### Table of electronic permittivity and volume per atom for crystals that contain boron

The electronic permittivity and volume per atom of 10 crystals that contain boron are listed below. They were computed with the unnamed code, using r2SCAN+D3(BJ).

| crystal | structure | electronic relative permittivity | volume per atom (Å³) |
|---|---|---|---|
| BSbO4 | I4_1/amd | 4.12 | 8.92 |
| CuBS2 | I-42d | 7.82 | 13.85 |
| CuBSe2 | I-42d | 8.83 | 16.63 |
| BP | wurtzite | 8.67 | 11.53 |
| AuBS2 | I-42d | 9.30 | 15.78 |
| BAs | zinc blende | 9.28 | 13.52 |
| GaBP2 | Cm | 9.72 | 15.31 |
| B2AsP | Cm | 8.94 | 12.48 |
| BN | zinc blende | 4.45 | 5.84 |
| TaBO4 | I4_1/amd | 4.78 | 8.79 |

Of all crystals in the table, CuBSe2 has the largest volume per atom, at 16.63 Å³. The smallest volume per atom belongs to BN, at 5.84 Å³. The volume per atom and the electronic permittivity tend to rise together. Where the volume per atom is larger, the electronic permittivity is mostly higher too. Compare CuBS2 with B2AsP. The volume per atom is larger for CuBS2 (13.85 Å³) than for B2AsP (12.48 Å³). Still, the electronic permittivity of CuBS2 is lower, at 7.82 against 8.94.